The table lists 17 crystals of space group Cm that contain phosphorus with their formation energy, bulk modulus and Young's modulus. We calculate all values with SevenNet-l3i5 in SevenNet 0.13.0.

```
crystal     formation energy (eV/atom)  bulk modulus (GPa)  Young's modulus (GPa)
B6PN5                          -0.8392               308.1                    487
Al6PN5                         -1.1319               165.6                    205
TaNbV2P4                       -0.8328               165.8                    203
Ga6PN5                         -0.3218               136.9                    173
In8PN7                          0.0803               112.5                    108
InPN2O                         -0.5137               101.5                    101
Al3Ga2InP6                     -0.4960                73.1                     99
AlGa2In2P5                     -0.3827                63.8                     94
AlGaIn3P5                      -0.3444                60.9                     93
Ga2InAsP2                      -0.3415                61.0                     89
AlIn2B2P5                      -0.1836                86.2                     85
CuAgSi4P6                      -0.1725                78.9                     84
Al3In5P4N4                     -0.2159                85.4                     80
Ga5InSb3P3                     -0.2285                51.9                     71
GaIn5As5P                      -0.2507                51.2                     64
In5As4P                        -0.2356                49.8                     61
Ga5SbAsPN2                     -0.0735                64.1                     58
```

Al6PN5 shows the lowest formation energy, -1.1319 eV/atom. In8PN7 shows the highest, 0.0803 eV/atom. Crystals with a higher Young's modulus mostly have a lower formation energy. An exception is In8PN7 against GaIn5As5P. Its Young's modulus is higher (108 GPa against 64 GPa), yet its formation energy is higher (0.0803 eV/atom against -0.2507 eV/atom). Group the crystals. Those that contain indium (11 of them) average -0.2829 eV/atom in formation energy. The remaining ones average -0.5619 eV/atom. Calculations like these leave open whether each crystal can actually be made. A few may exist only on paper.